### Table of ionisation energy, mean nearest-neighbour distance, maximum atomic spin moment and electron affinity: films that contain oxygen

Each row below is one of 8 films that contain oxygen, with its ionisation energy, mean nearest-neighbour distance, maximum atomic spin moment and electron affinity as calculated by the unnamed code using HSE06.

```
crystal         crystal structure    film  ionisation energy (eV)  mean nearest-neighbour distance (Å)  max. spin moment of an atom (μB)  electron affinity (eV)
Nb2Cu3O8(001)                 P-1  11.5 Å                     8.7                                 1.87                              0.76                    5.66
Ba2CuP2O8(001)               C2/m   6.6 Å                     6.7                                 1.73                              0.77                    3.01
MgVO3(110)                   Cmcm  18.6 Å                     5.7                                 1.79                              0.78                    2.22
BaY2NiO5(100)                Immm   3.7 Å                     5.0                                 2.17                              1.69                    1.51
NiWO4(010)                   P2/c  16.9 Å                     9.1                                 1.84                              1.76                    5.53
Mg4VO5(001)                  I4/m   6.4 Å                     2.9                                 2.09                              2.41                    1.36
Co2As2O7(110)                C2/m   5.0 Å                     7.9                                 1.74                              2.67                    4.11
CoAs2O6(10-11)              P-31m   9.1 Å                     8.3                                 1.81                              2.73                    4.64
```

Of all entries, Nb2Cu3O8(001) has the smallest maximum atomic spin moment and CoAs2O6(10-11) the largest, at 0.76 μB and 2.73 μB respectively. In this table, electron affinity and maximum atomic spin moment do not appear to be related in any clear way.